This entry gives the calculated formation energy, maximum zone-centre phonon frequency without LO shift and minimum optical phonon frequency for 11 crystals that contain aluminium, obtained with PBE+D3(BJ) in Quantum ESPRESSO.

| crystal | formation energy (eV/atom) | max. phonon at Γ, no LO shift (cm⁻¹) | min. optical phonon at Γ (cm⁻¹) |
|---|---|---|---|
| AlInO3 (R3m) | −1.92 | 644.38 | 60 |
| Al2TeSe (R3m) | −0.44 | 446.60 | 55 |
| AlB2PN2 (Cm) | −0.51 | 1386.76 | 177 |
| AlBPN (P-6m2) | −0.45 | 1020.62 | 50 |
| Al4Se3S (Pm) | −0.72 | 469.92 | 65 |
| LiAlSe2 (R-3m) | −1.06 | 413.53 | 111 |
| AlPS4 (I222) | −0.65 | 582.41 | 76 |
| AlHO2 (Cmc2_1) | −2.34 | 3107.17 | 227 |
| Al2PN (P3m1) | −0.70 | 645.45 | 143 |
| AlBN2 (P-6m2) | −0.41 | 1232.24 | −43 |
| Al2PBr (R3m) | −0.23 | 482.58 | 50 |

The table shows a tendency for the formation energy to be lower when the minimum optical phonon frequency is higher. One exception involves AlB2PN2 and AlInO3. The minimum optical phonon frequency of AlB2PN2 (177 cm⁻¹) exceeds that of AlInO3 (60 cm⁻¹), while its formation energy (−0.51 eV/atom) is higher than that of AlInO3 (−1.92 eV/atom). Averaged over the 5 crystals that contain phosphorus, the formation energy is −0.51 eV/atom. The remaining crystals average −1.15 eV/atom. Negative entries in this table stand for imaginary phonon frequencies. Where one appears, the structure is not stable in the form given.